# The substitution energy, maximum gap near the Fermi level and distance to the site's neighbours of sulfur-doped crystals

What follows is a set of 13 sulfur-doped crystals, with the substitution energy, maximum gap near the Fermi level and distance to the site's neighbours of each worked out by calculation with PBE in GPAW 26.7.0.

\begin{tabular}{lrrrrr}
\hline
crystal & crystal structure & defect & substitution energy (eV) & max. gap near the Fermi level (eV) & mean distance to neighbours (Å) \\
\hline
BN & wurtzite & S-doped, cell of 36 atoms & 8.25 & 4.15 & 1.80 \\
CsBr & I4/mmm & S-doped, −1.5\% biaxial strain in the (001) plane, cell of 32 atoms & 3.14 & 3.36 & 3.63 \\
RbI & CsCl type & S-doped, cell of 32 atoms & 2.75 & 2.93 & 3.76 \\
LiBr & I4/mmm & S-doped, +2\% biaxial strain in the (001) plane, cell of 32 atoms & 2.74 & 4.07 & 2.67 \\
BP & I-4m2 & S-doped, +1.6\% biaxial strain in the (001) plane, cell of 32 atoms & 1.80 & 0.85 & 2.01 \\
NaGe3P3 & Pmc2\_1 & S-doped, cell of 28 atoms & 0.46 & 1.01 & 2.40 \\
As2Se3 & – & S-doped, sheet, cell of 30 atoms & 0.06 & 0.66 & 2.49 \\
MgZn2HgSe4 & Pmm2 & S-doped, cell of 32 atoms & -0.04 & 0.77 & 2.50 \\
GeSe & – & S-doped, sheet, cell of 36 atoms & -0.05 & 1.15 & 2.48 \\
GaAgSe2 & I-42d & S-doped, cell of 32 atoms & -0.08 & 0.24 & 2.46 \\
CuI & zinc blende & S-doped, cell of 32 atoms & -0.09 & 1.13 & 2.22 \\
Ge2SnTe2Se & P3m1 & S-doped, cell of 24 atoms & -0.16 & 0.31 & 2.53 \\
Zn2PBr & R3m & S-doped, +1\% biaxial strain in the (0001) plane, cell of 28 atoms & -0.25 & 0.34 & 2.38 \\
\hline
\end{tabular}

Of all the crystals here, S-doped RbI has the largest distance to the site's neighbours, at 3.76 Å, and S-doped BN the smallest distance to the site's neighbours, at 1.80 Å. There is no obvious pattern linking the substitution energy to the distance to the site's neighbours in this set. S-doped RbI and S-doped LiBr have almost the same substitution energy, 2.75 eV and 2.74 eV, yet their distance to the site's neighbours differs clearly: 3.76 Å against 2.67 Å. The defects are taken to be neutral, and the energies count atoms as exchanged with the elements in their pure form.